Table of mean nearest-neighbour distance and formation energy for crystals of space group Pm

Values of mean nearest-neighbour distance and formation energy for 6 crystals of space group Pm. They were calculated in UPET with PET-OMat-S+D3(BJ).

```
crystal,mean nearest-neighbour distance (Å),formation energy (eV/atom)
Hf4GeSnN8,2.0002,-1.07
V3Al3N8,1.8076,-0.87
Si3Ge3N8,1.7627,-0.73
ZrTiS6,2.2919,-1.25
Nb3Al3N8,1.9028,-0.91
Ta3Al3N8,1.9067,-1.07
```

A larger mean nearest-neighbour distance mostly goes with a lower formation energy in this table. Down one group: V3Al3N8 -0.87 eV/atom, Nb3Al3N8 -0.91 eV/atom, Ta3Al3N8 -1.07 eV/atom. The formation energy falls at each step. Si3Ge3N8 has the highest formation energy in the table, -0.73 eV/atom. ZrTiS6 has the lowest formation energy, -1.25 eV/atom.